### Calculated mean nearest-neighbour distance and formation energy for crystals of space group Im-3m

Below are 11 crystals of space group Im-3m. For each one, the table gives mean nearest-neighbour distance and formation energy. The values come from r2SCAN calculations in VASP 6.6.1.

| crystal | mean nearest-neighbour distance (Å) | formation energy (eV/atom) |
|---|---|---|
| K4MgNi3F12 | 2.158 | −2.8809 |
| Fe7Ru | 2.510 | 0.0192 |
| Al4RhRu3 | 2.583 | −0.8506 |
| InNi4Ge3 | 2.585 | 0.0199 |
| Ca3Cu8 | 2.601 | −0.0841 |
| TiV3Rh12 | 2.664 | −0.4866 |
| In4Pt | 2.734 | −0.1811 |
| Ca3Au8 | 2.848 | −0.5359 |
| Ca3Ag8 | 2.877 | −0.2130 |
| Cs4Cd3PbBr12 | 3.007 | −1.5894 |
| Cs3RbAu4 | 3.673 | −0.3511 |

InNi4Ge3 has the highest formation energy, at 0.0199 eV/atom. K4MgNi3F12 has the lowest, at −2.8809 eV/atom. Sorting by mean nearest-neighbour distance gives no clear order in formation energy. The two look unrelated in this set. Consider Ca3Cu8 −0.0841 eV/atom, Ca3Ag8 −0.2130 eV/atom, Ca3Au8 −0.5359 eV/atom. Here the formation energy decreases with each step down the group.